For 12 crystals that contain phosphorus, the mean nearest-neighbour distance and density listed here come from calculations with PET-OMAD-S+D3(BJ), carried out in UPET 0.3.1. The mean atomic mass shown alongside follows from the formula alone and is not a calculated result.

| crystal | mean nearest-neighbour distance (Å) | density (g/cm³) | mean atomic mass (u) |
|---|---|---|---|
| GaB5P2N4 (Cm) | 1.57 | 2.75 | 20 |
| AlB2P3 (P3m1) | 2.01 | 2.83 | 24 |
| AlInP2 (P-4m2) | 2.40 | 3.82 | 51 |
| Al3SbAsP (Cm) | 2.41 | 3.69 | 51 |
| Al2SbP (R3m) | 2.42 | 3.61 | 52 |
| Al2SbP (P3m1) | 2.43 | 3.61 | 52 |
| Ga8SbP7 (F-43m) | 2.35 | 4.55 | 56 |
| SrCaPBr (P4/mmm) | 2.94 | 3.81 | 60 |
| GaInP2 (Pmn2_1) | 2.38 | 4.65 | 62 |
| TaNb3P4 (Cc) | 2.49 | 8.07 | 73 |
| AlInSbP (Pmm2) | 2.49 | 4.69 | 74 |
| Cd2PI (P3m1) | 2.56 | 5.41 | 96 |

As a rule, crystals with a higher mean atomic mass here also have a larger mean nearest-neighbour distance, though the pattern is not without exceptions. Not every crystal follows suit. Although GaInP2 exceeds Al2SbP (P3m1) in mean atomic mass, with 62 u against 52 u, its mean nearest-neighbour distance of 2.38 Å is smaller than that of Al2SbP (P3m1), which is 2.43 Å. The mean nearest-neighbour distance spans a range from 1.57 Å for GaB5P2N4 up to 2.94 Å for SrCaPBr.